Films that contain selenium: minimum direct gap, electron affinity and ionisation energy

For 8 films that contain selenium, the minimum direct gap, electron affinity and ionisation energy were calculated with PBE, using VASP, and the results are collected in the following table. The calculations use structures that had previously been relaxed with PBEsol.

```
crystal	crystal structure	film	minimum direct gap (eV)	electron affinity (eV)	ionisation energy (eV)
AlInSe3(11-20)	R3c	13.3 Å	0.89	5.0	5.894
Cd2SeS(11-20)	P3m1	10.5 Å	1.59	4.3	5.844
HgCdSe2(11-20)	P3m1	8.7 Å	1.13	4.5	5.591
Cd2TeSe(11-20)	R3m	8.9 Å	1.40	4.0	5.433
Pb5TeSeS3(11-20)	R3m	4.3 Å	1.59	3.2	4.716
Pb5Te2Se2S(010)	R3m	8.8 Å	1.10	3.7	4.709
Pb2TeSe(11-20)	R-3m	8.9 Å	0.97	3.8	4.698
Rb2Se3(110)	Cmc2_1	18.7 Å	0.85	3.1	3.923
```

On the whole, the crystals with the larger electron affinity are also those with the higher ionisation energy. Pb2TeSe(11-20) and Pb5TeSeS3(11-20) form an exception: with electron affinity values of 3.8 eV and 3.2 eV, the ionisation energy of Pb2TeSe(11-20) (4.698 eV) is lower than that of Pb5TeSeS3(11-20) (4.716 eV). The ionisation energy is highest for AlInSe3(11-20), at 5.894 eV, and lowest for Rb2Se3(110), at 3.923 eV.